### Gap between filled and empty levels and maximum atomic spin moment of point defects in crystals that contain manganese

Calculated values of gap between filled and empty levels and maximum atomic spin moment are given for 11 point defects in crystals that contain manganese. The calculations used WC in SIESTA 5.4.2. The crystal structures had been relaxed beforehand with PBEsol.

<table>
<tr><th>crystal</th><th>crystal structure</th><th>defect</th><th>gap between filled and empty levels (eV)</th><th>max. spin moment of an atom (μB)</th></tr>
<tr><td>Ba2TiMnO6</td><td>Fm-3m</td><td>Pb-doped, cell of 40 atoms</td><td>0.920</td><td>2.52</td></tr>
<tr><td>K2MnF4</td><td>I4/mmm</td><td>F vacancy (6-fold site), cell of 27 atoms</td><td>0.436</td><td>4.78</td></tr>
<tr><td>MnCuO2</td><td>P-1</td><td>Ag-doped, cell of 32 atoms</td><td>0.384</td><td>3.42</td></tr>
<tr><td>LiMnO2</td><td>Fddd</td><td>H interstitial, cell of 33 atoms</td><td>0.174</td><td>4.22</td></tr>
<tr><td>BaMnO3</td><td>cubic perovskite</td><td>O interstitial, cell of 41 atoms</td><td>0.079</td><td>2.46</td></tr>
<tr><td>Mn3Cd2Te5</td><td>R3m</td><td>Bi-doped, cell of 30 atoms</td><td>0.048</td><td>4.73</td></tr>
<tr><td>MnNiF4</td><td>Cmmm</td><td>F interstitial, cell of 25 atoms</td><td>0.000</td><td>4.51</td></tr>
<tr><td>K6MnO4</td><td>P6_3mc</td><td>O vacancy (8-fold site), cell of 43 atoms</td><td>0.000</td><td>4.14</td></tr>
<tr><td>Mn2FeCuO6</td><td>R3</td><td>O vacancy (3-fold site), cell of 39 atoms</td><td>0.000</td><td>3.67</td></tr>
<tr><td>MnS</td><td>R-3m</td><td>Ag-doped, cell of 28 atoms</td><td>0.000</td><td>4.08</td></tr>
<tr><td>MnBi2Te4</td><td>–</td><td>Bi-on-Te antisite (next to 3 Mn), sheet, cell of 28 atoms</td><td>0.000</td><td>4.47</td></tr>
</table>

In this table the maximum atomic spin moment and the gap between filled and empty levels show no clear relation.